The values below are calculated with PBEsol in VASP 6.6.1 and cover the degree of spin polarisation near the Fermi level, maximum atomic spin moment and density of states near the Fermi level of 13 crystals of space group R3m that contain copper. The mean atomic mass is fixed by the formula and needs no calculation.

```
crystal      degree of spin polarisation (%)  max. spin moment of an atom (μB)  DOS within 0.2 eV of the Fermi level (states/eV per atom)  mean atomic mass (u)
Co2Cu3AgSb2                                9                               0.2                                                        0.7                 82.49
MgCdCu2O4                                 13                               0.2                                                        0.7                 40.98
AlCoCu2                                   44                               1.0                                                        0.7                 53.25
Ni2CuRu                                   13                               0.3                                                        1.3                 70.50
Al2Co2Cu                                  50                               1.7                                                        0.8                 47.08
CoCuAgSn                                  60                               1.4                                                        0.9                 87.26
CoNi2Cu                                   64                               1.6                                                        1.0                 59.97
Co2Cu4Pt                                  58                               1.7                                                        0.8                 81.02
MgCd2CuO4                                 46                               0.3                                                        0.4                 47.08
Al2CoCu2                                  37                               0.9                                                        0.7                 48.00
Co3NiCu                                   65                               1.6                                                        0.9                 59.81
CrCuSe2                                   84                               2.9                                                        0.2                 68.37
Al2Co2Cu3                                 49                               1.6                                                        0.8                 51.78
```

The degree of spin polarisation near the Fermi level mostly increases along with the maximum atomic spin moment: a larger maximum atomic spin moment usually comes with a higher degree of spin polarisation near the Fermi level. Al2Co2Cu departs from this trend: its maximum atomic spin moment is larger than that of CoNi2Cu (1.7 μB against 1.6 μB), yet its degree of spin polarisation near the Fermi level is lower (50 % against 64 %).